Point defects in crystals that contain titanium: defect formation energy and density of states near the Fermi level

In this experiment 6 point defects in crystals that contain titanium were calculated with PBEsol in Quantum ESPRESSO, and their defect formation energy and density of states near the Fermi level are set out below.

```json
[
  {"crystal": "Ti5CN4", "crystal structure": "R-3m", "defect": "N-on-C antisite, cell of 40 atoms", "defect formation energy (eV)": -2.05, "DOS within 0.4 eV of the Fermi level (states/eV per atom)": 0.382},
  {"crystal": "TiN", "crystal structure": "I4/mmm", "defect": "Ti vacancy, −1% biaxial strain in the (001) plane, cell of 31 atoms", "defect formation energy (eV)": -0.07, "DOS within 0.4 eV of the Fermi level (states/eV per atom)": 0.401},
  {"crystal": "ZrTi3C3N", "crystal structure": "R3m", "defect": "C vacancy (site 1 of 3), cell of 31 atoms", "defect formation energy (eV)": 1.16, "DOS within 0.4 eV of the Fermi level (states/eV per atom)": 0.258},
  {"crystal": "TiPdGe", "crystal structure": "P-62m", "defect": "Pd-on-Ge antisite (next to 6 Pd and 3 Ti), cell of 27 atoms", "defect formation energy (eV)": 1.46, "DOS within 0.4 eV of the Fermi level (states/eV per atom)": 0.686},
  {"crystal": "TiGa", "crystal structure": "P4/mmm", "defect": "Ti-on-Ga antisite, cell of 32 atoms", "defect formation energy (eV)": 2.26, "DOS within 0.4 eV of the Fermi level (states/eV per atom)": 0.826},
  {"crystal": "Ti2SiGe", "crystal structure": "Pmmm", "defect": "Ge vacancy, cell of 31 atoms", "defect formation energy (eV)": 2.32, "DOS within 0.4 eV of the Fermi level (states/eV per atom)": 0.714}
]
```

The Ge vacancy in Ti2SiGe shows the highest defect formation energy in the table (2.32 eV), the N-on-C antisite in Ti5CN4 the lowest (-2.05 eV). Sorting the table by density of states near the Fermi level shows the defect formation energy increasing for the most part. A departure from this is found for the N-on-C antisite in Ti5CN4 and the C vacancy in ZrTi3C3N. Although the density of states near the Fermi level of the N-on-C antisite in Ti5CN4 is higher (0.382 states/eV per atom versus 0.258 states/eV per atom), its defect formation energy is lower (-2.05 eV versus 1.16 eV). For the 3 crystals that contain nitrogen, the mean defect formation energy comes to -0.32 eV. The remaining crystals average 2.01 eV.